Calculations with EAM in LAMMPS give the distance to the site's neighbours and change in volume per atom of 15 point defects in crystals that contain titanium. The table collects the results.

```
crystal  crystal structure                                                            defect  mean distance to neighbours (Å)  change in volume (%)
TiW7                  Cmmm                                                          14.3% Ta                           2.7794                  1.47
Ti2Mo5                Fmmm                                                            10% Ta                           2.7690                  1.00
TiTaMo2            Heusler                                        Mg-doped, cell of 32 atoms                           2.8167                  0.66
TiMo             CsCl type                                        Zr-doped, cell of 32 atoms                           2.8033                  0.65
TiTaMo6             P4/mmm                                        Zr-doped, cell of 32 atoms                           2.7881                  0.62
Ti2W5                 Fmmm                                                          12.5% Zr                           2.8138                  0.57
Ti3Ni4                 R-3                                                          6.25% Pt                           2.6914                  0.56
TiPt8               I4/mmm                                                          4.17% Au                           2.7964                  0.48
TiPt                  Pmma                                        Ag-doped, cell of 32 atoms                           2.8664                  0.42
TiPt3           Cu3Au type                                        Ag-doped, cell of 32 atoms                           2.8164                  0.16
TiTaAl6             P4/mmm  W-doped, +1% biaxial strain in the (001) plane, cell of 32 atoms                           2.8816                 -0.06
Ti3Cu           Cu3Au type                                         W-doped, cell of 32 atoms                           2.8329                 -0.18
TiAu4                 I4/m                                        Mo-doped, cell of 30 atoms                           2.8947                 -0.26
ZrTi2                P-6m2                                        Ta-doped, cell of 36 atoms                           2.9613                 -0.88
Mg7Ti                P-6m2                                        Ag-doped, cell of 24 atoms                           3.0859                 -1.24
```

The distance to the site's neighbours and the change in volume per atom tend to move in opposite directions. Where the distance to the site's neighbours is larger, the change in volume per atom is mostly smaller. Compare Mg-doped TiTaMo2 and Ti3Ni4 with 6.25% Pt. The distance to the site's neighbours of Mg-doped TiTaMo2 is larger, at 2.8167 Å against 2.6914 Å. Yet its change in volume per atom is larger: 0.66 % against 0.56 %. The distance to the site's neighbours spans a range from 2.6914 Å for Ti3Ni4 with 6.25% Pt to 3.0859 Å for Ag-doped Mg7Ti.